# A comparison of formation energy and net spin moment per atom in crystals that contain iron

For this report, 18 crystals that contain iron were studied. Their formation energy and net spin moment per atom, as calculated with PBE+U in VASP 6.6.1, are shown in the table.

| crystal | structure | formation energy (eV/atom) | net moment per atom (μB) |
|---|---|---|---|
| Ba3YFeO6 | R-3c | -2.96 | 0.455 |
| Fe4O3F5 | Cmcm | -2.21 | 0.083 |
| KFe2F6 | C2/c | -2.76 | 0.000 |
| Fe2HgN2O8 | Fddd | -0.63 | 0.000 |
| Li4Fe3BiO8 | R-3m | -1.81 | 0.313 |
| CsFeSe2O8 | P321 | -1.44 | 0.000 |
| FeRuP6O18 | P-1 | -2.41 | 0.154 |
| YFe3Ni4O12 | Im-3 | -1.51 | 0.250 |
| RbKFeO2 | P2_12_12_1 | -1.47 | 0.000 |
| LiFePtF6 | P-31c | -2.21 | 0.333 |
| K2FeSn2O6 | C222_1 | -1.83 | 0.364 |
| Na6Li2Fe5O10 | Cm | -1.64 | 0.783 |
| Gd3YFe4O12 | Pm | -2.85 | 0.350 |
| V6FeMo2O18 | C2 | -2.24 | 0.444 |
| CrFeF5 | P-1 | -2.83 | 0.000 |
| RbK2FeF5 | P4/mbm | -2.80 | 0.444 |
| EuFe12Co | Fm-3c | 0.10 | 1.738 |
| FeWO4 | P2/c | -2.04 | 0.000 |

Comparing the net spin moment per atom with the formation energy does not show a clear pattern in this table.